### Calculated band gaps of crystals that contain selenium

We calculated the band gaps for 11 crystals that contain selenium using PBE in FLEUR, and the results are gathered in the table. The geometries used here come from an earlier relaxation with PBE+D3(BJ), not with the method that produced the tabulated values. The mean atomic mass is not a calculated result. It follows directly from the chemical formula.

| crystal | structure | band gap (eV) | mean atomic mass (u) |
|---|---|---|---|
| GeSeS | Ima2 | 1.1 | 61.2 |
| Al2TeSe | R3m | 1.0 | 65.1 |
| SnSe2 | Ibam | 0.9 | 92.2 |
| SiSeS | P3m1 | 0.6 | 46.4 |
| ZrHf2TeSeS4 | Cm | 0.3 | 87.0 |
| GaInSe2 | R3m | 0.3 | 85.6 |
| Bi4Sb4Te3Se3S6 | Pm | 0.2 | 106.8 |
| MoSnSeS3 | P3m1 | 0.0 | 65.0 |
| TiSeS | P3m1 | 0.0 | 53.0 |
| NbMoSe2S2 | P3m1 | 0.0 | 68.5 |
| HfSiSe | P4/nmm | 0.0 | 95.2 |

There is no clear trend linking the band gap to the mean atomic mass in this set.

Expect measured band gaps to be somewhat larger, since PBE usually gives smaller ones.